The following values of the elastic constant C33, Debye temperature and longitudinal speed of sound refer to 11 crystals of space group P3m1 and were obtained from SevenNet-0 calculations performed with SevenNet 0.13.0.

| crystal | C33 (GPa) | elastic Debye temperature (K) | longitudinal speed of sound (km/s) |
|---|---|---|---|
| ZnBeS2 | 155 | 422.4 | 6.1 |
| TaNbN2 | 457 | 321.7 | 5.4 |
| Al3NiPt | 239 | 308.7 | 5.0 |
| NiPtRu2 | 450 | 303.7 | 5.3 |
| Al6NiCuPt2 | 211 | 291.6 | 4.9 |
| LaLuY2O6 | 153 | 277.5 | 5.0 |
| NaNiCuS2 | 56 | 257.4 | 4.1 |
| Al2GaSb3 | 73 | 209.4 | 3.9 |
| In3SbAsP | 65 | 174.3 | 3.3 |
| Cu7HgTe2S6 | 109 | 159.0 | 3.9 |
| MgHgTeSe | 65 | 140.7 | 3.0 |

The highest elastic constant C33 in the table belongs to TaNbN2 (457 GPa), the lowest to NaNiCuS2 (56 GPa). For most pairs of crystals in the table, the one with the higher elastic constant C33 also has the higher longitudinal speed of sound. One departure from this pattern concerns Al3NiPt and ZnBeS2. The elastic constant C33 of Al3NiPt is higher (239 GPa against 155 GPa), while its longitudinal speed of sound is lower (5.0 km/s against 6.1 km/s).